## Computed in-plane Young's modulus and mean nearest-neighbour distance of single layers

For 14 single layers, in-plane Young's modulus and mean nearest-neighbour distance were computed with CHGNet 0.3.0, using the chgnet package, and are collected below.

\begin{tabular}{lrr}
\hline
crystal & in-plane Young's modulus (N/m) & mean nearest-neighbour distance (Å) \\
\hline
BN & 211.4 & 1.4507 \\
Si3C5 & 94.0 & 1.5980 \\
B3P2N & 61.1 & 1.5980 \\
SnO2 & 93.0 & 2.1258 \\
Nb2Se3S & 33.6 & 2.5539 \\
ZrHfP2Cl2 & 37.0 & 2.5669 \\
Hf2TeSe3 & 22.2 & 2.7023 \\
MoTe2 & 48.8 & 2.7193 \\
HfTeSe & 19.1 & 2.7582 \\
TiTe2 & 15.0 & 2.7749 \\
HfTe2 & 9.6 & 2.8961 \\
ZrTe2 & 14.6 & 2.9228 \\
PbSe & 12.7 & 3.0335 \\
Bi2Te3 & 6.9 & 3.0801 \\
\hline
\end{tabular}

- Range of in-plane Young's modulus: from 6.9 N/m for Bi2Te3 up to 211.4 N/m for BN.
- As a rule, though with exceptions, the in-plane Young's modulus is lower in crystals whose mean nearest-neighbour distance is larger.
- Compared with Nb2Se3S, MoTe2 has a larger mean nearest-neighbour distance, 2.7193 Å against 2.5539 Å, and nevertheless a higher in-plane Young's modulus, 48.8 N/m against 33.6 N/m.
- Those that contain tellurium, 7 in number, average an in-plane Young's modulus of 19.5 N/m. For the other crystals the mean is 77.5 N/m.